## Computed volume per atom and heat capacity at 300 K for a set of crystals of the CsCl type

Listed in this table are 14 crystals of the CsCl type, together with their volume per atom and heat capacity at 300 K. All values were calculated with PET-OMAD-S using UPET 0.3.1.

```
crystal,volume per atom (Å³),isobaric heat capacity at 300 K (J/(K·mol of atoms))
TaV,15.31,24
MnSi,10.60,22
NbV,15.28,24
YCd,25.10,25
TiBe,12.28,20
LuMg,24.58,24
HfBe,14.80,21
ScNi,15.20,24
VW,14.21,23
CuPd,12.98,24
BaLi,40.54,24
TaMo,16.31,24
TiFe,12.40,23
SrLi,36.47,25
```

The heat capacity at 300 K generally increases with the volume per atom. Where the volume per atom is larger, the heat capacity at 300 K is for the most part higher too. The tendency does not hold for HfBe and TiFe. With a volume per atom of 14.80 Å³, HfBe lies above TiFe at 12.40 Å³, yet the heat capacity at 300 K of HfBe is lower, with 21 J/(K·mol of atoms) against 23 J/(K·mol of atoms). An additional case of this kind is given by BaLi and YCd, for which the larger volume per atom belongs to BaLi (40.54 Å³, compared with 25.10 Å³ for YCd), whereas the heat capacity at 300 K of BaLi is lower (24 J/(K·mol of atoms), compared with 25 J/(K·mol of atoms)).